### Crystals that contain nickel: calculated mean nearest-neighbour distance, density and formation energy

The table lists the mean nearest-neighbour distance, density and formation energy of 12 crystals that contain nickel. All values were calculated with PBE in GPAW.

```
crystal      structure  mean nearest-neighbour distance (Å)  density (g/cm³)  formation energy (eV/atom)
Co2NiSi6          Cmcm                                 2.32            4.893                     −0.4473
AlNiCu2          F-43m                                 2.51            7.266                     −0.2633
Co2Ni2SiGe3         P1                                 2.33            7.618                     −0.3305
NiCuRh4S8        F-43m                                 2.29            5.543                     −0.4420
Fe3NiB4             Cm                                 1.97            6.981                     −0.3273
NiPd             P-3m1                                 2.56           10.288                      0.0840
Ta4CoNi3Si4         Pm                                 2.41           10.957                     −0.6879
Ni2Ge             Pnma                                 2.39            8.778                     −0.2983
TaNiSi2Ge2        F222                                 2.70            8.150                      0.0251
NiRuSi2           P2_1                                 2.39            7.257                     −0.5781
Ni5CuBi2          Amm2                                 2.57           11.058                      0.1433
NiRu3Si8         Pm-3m                                 2.36            5.484                     −0.2879
```

- At the top of the range in mean nearest-neighbour distance stands TaNiSi2Ge2, with 2.70 Å. At the bottom stands Fe3NiB4, with 1.97 Å.
- The table shows a link between the two properties. A larger mean nearest-neighbour distance mostly comes with a higher density.
- TaNiSi2Ge2 and Ta4CoNi3Si4 go against this tendency. The mean nearest-neighbour distance of TaNiSi2Ge2 is larger, 2.70 Å against 2.41 Å. Yet its density is lower, 8.150 g/cm³ against 10.957 g/cm³.
- AlNiCu2 and Ni2Ge also depart from the trend. With 2.51 Å, AlNiCu2 has a larger mean nearest-neighbour distance than Ni2Ge, which has 2.39 Å. The density of AlNiCu2 (7.266 g/cm³) is still lower than the density of Ni2Ge (8.778 g/cm³).
- Co2NiSi6 and Co2Ni2SiGe3 are close in mean nearest-neighbour distance (2.32 Å, 2.33 Å). They differ clearly in density (4.893 g/cm³, 7.618 g/cm³).

As is usual for PBE, the volumes are likely slightly too large and the densities slightly too low.